Listed below are the work function and maximum atomic spin moment of 8 films with (111) faces that contain nickel. All values were calculated with PBE using Quantum ESPRESSO.

<table>
<tr><th>crystal</th><th>crystal structure</th><th>film</th><th>work function (eV)</th><th>max. spin moment of an atom (μB)</th></tr>
<tr><td>NiPt3(111)</td><td>Cu3Au type</td><td>4.5 Å</td><td>5.5</td><td>0.9</td></tr>
<tr><td>InNi3(111)</td><td>Cu3Au type</td><td>4.3 Å</td><td>4.6</td><td>0.5</td></tr>
<tr><td>Fe2Co3Ni3(111)</td><td>–</td><td>8 Å, Co at the surface</td><td>5.0</td><td>2.8</td></tr>
<tr><td>Ni3Au3Pd2(111)</td><td>–</td><td>8 Å, Au at the surface</td><td>5.3</td><td>0.8</td></tr>
<tr><td>Ni(111)</td><td>fcc</td><td>4.1 Å</td><td>5.0</td><td>0.8</td></tr>
<tr><td>Ni3Cu3Pd2(111)</td><td>–</td><td>8 Å, Cu at the surface</td><td>4.9</td><td>0.7</td></tr>
<tr><td>MnNi3(111)</td><td>Cu3Au type</td><td>8.2 Å</td><td>4.8</td><td>3.6</td></tr>
<tr><td>Co3Ni3Pd2(111)</td><td>–</td><td>8 Å, Co at the surface</td><td>5.0</td><td>2.0</td></tr>
</table>

No clear relation between the work function and the maximum atomic spin moment is seen in this table. The maximum atomic spin moment ranges from 0.5 μB for InNi3(111) to 3.6 μB for MnNi3(111).